The table lists density of states near the Fermi level and substitution energy for 8 point defects in crystals that contain yttrium. All values were calculated with r2SCAN in GPAW.

| crystal | crystal structure | defect | DOS within 0.4 eV of the Fermi level (states/eV per atom) | substitution energy (eV) |
|---|---|---|---|---|
| YB6 | Pm-3m | La-doped, cell of 56 atoms | 0.12 | -1.1 |
| YB2 | P6/mmm | Zr-doped, cell of 24 atoms | 0.27 | -1.0 |
| YAl3 | P6_3/mmc | Ga-doped, cell of 24 atoms | 0.30 | -0.1 |
| YAl2 | cubic Laves | Sn-doped, cell of 24 atoms | 0.42 | 0.1 |
| YRu2Si2 | I4/mmm | Hf-doped, cell of 25 atoms | 0.45 | 1.1 |
| YRh2Si2 | I4/mmm | Au-doped, cell of 25 atoms | 0.45 | 1.9 |
| YTi2Ga4 | I4/mmm | Al-doped, cell of 28 atoms | 0.73 | 0.2 |
| YMg | CsCl type | La-doped, cell of 32 atoms | 0.96 | 0.1 |

Where the substitution energy is higher, the density of states near the Fermi level is mostly higher too. Exceptions exist. Take Hf-doped YRu2Si2: its substitution energy, 1.1 eV, is higher than that of La-doped YMg, 0.1 eV. Yet its density of states near the Fermi level, 0.45 states/eV per atom, is lower than that of La-doped YMg, 0.96 states/eV per atom. La-doped YMg has the highest density of states near the Fermi level in the table, 0.96 states/eV per atom. La-doped YB6 has the lowest density of states near the Fermi level, 0.12 states/eV per atom. Defects are treated as neutral. Atoms are exchanged with the pure elements, and the energies refer to that.